All values below come from PW91 calculations in VASP and give the band gap and mean nearest-neighbour distance of 11 crystals of three elements.

```
crystal                band gap (eV)  mean nearest-neighbour distance (Å)
AgRhRu2 (P3m1)                 0.000                                2.640
TiNb2Re (P2/m)                 0.000                                2.724
AlCo2Mo (P4/mmm)               0.000                                2.546
KAgO (half-Heusler)            0.000                                2.650
GaInAs2 (P4/mmm)               0.000                                2.821
GaAlSb2 (R3m)                  0.157                                2.693
ScPdSb (half-Heusler)          0.277                                2.764
KLiO (half-Heusler)            2.362                                2.534
Si3SnO8 (P2/m)                 2.759                                1.827
LaSb5O12 (R-3m)                3.062                                2.043
HfSi2O6 (C2)                   5.090                                1.665
```

With almost equal mean nearest-neighbour distances (2.546 Å and 2.534 Å), AlCo2Mo and KLiO still differ clearly in band gap: 0.000 eV against 2.362 eV. Across the table, mean nearest-neighbour distances and band gaps mostly move in opposite directions. Not every pair follows the rule. The mean nearest-neighbour distance of ScPdSb is larger than that of AgRhRu2, 2.764 Å against 2.640 Å, yet its band gap, 0.277 eV, is larger than that of AgRhRu2, 0.000 eV. Of the crystals listed, 5 contain oxygen. Their mean band gap is 2.655 eV, that of the others 0.072 eV.